# Crystals that contain phosphorus: calculated electronic permittivities

For 6 crystals that contain phosphorus, the electronic permittivities given below were obtained from AK13 calculations performed in VASP. The crystal structures had been relaxed beforehand with r2SCAN. Unlike the other quantities, the mean atomic mass is obtained from the formula rather than from the calculations.

```
crystal       structure  mean atomic mass (u)  electronic relative permittivity
ScPO4              Cmmm                  23.3                              4.06
Mg2SiGeP4           I-4                  34.2                              6.69
CsBe4P3          P4/mmm                  32.7                              6.68
NbRuP      half-Heusler                  75.0                             20.52
MgSnAsP      I2_12_12_1                  62.2                              7.37
MgSiAsP      I2_12_12_1                  39.6                              6.95
```

The electronic permittivity ranges from 4.06 for ScPO4 to 20.52 for NbRuP. Without exception, the order of the crystals by mean atomic mass matches their order by electronic permittivity.